In the table, calculated values of the maximum gap near the Fermi level and maximum atomic spin moment are given for 7 point defects in crystals that contain oxygen. The calculations were performed with VASP 6.6.1 at the SCAN level. Prior to these calculations, the structures were relaxed with LDA.

\begin{tabular}{lrrrr}
\hline
crystal & crystal structure & defect & max. gap near the Fermi level (eV) & max. spin moment of an atom (μB) \\
\hline
ZrHf3O8 & Pmm2 & V-doped, cell of 24 atoms & 1.7 & 0.960 \\
BaTiO3 & cubic perovskite & 25\% V & 1.6 & 0.789 \\
Li2TaNbO6 & R3 & Nb vacancy, cell of 39 atoms & 1.9 & 0.868 \\
RbLiO & P6\_3/mmc & Ni-doped, cell of 24 atoms & 1.1 & 0.900 \\
YClO & P4/nmm & Y vacancy, cell of 23 atoms & 4.3 & 0.518 \\
ZnCdO2 & P-4m2 & F interstitial, cell of 33 atoms & 0.3 & 0.268 \\
Al2O3 & C2/m & Al vacancy (6-fold site), cell of 29 atoms & 5.3 & 0.538 \\
\hline
\end{tabular}

No clear relation between the maximum atomic spin moment and the maximum gap near the Fermi level is apparent in this table. The largest maximum atomic spin moment in the table is found for V-doped ZrHf3O8 (0.960 μB), and the smallest for the F interstitial in ZnCdO2 (0.268 μB).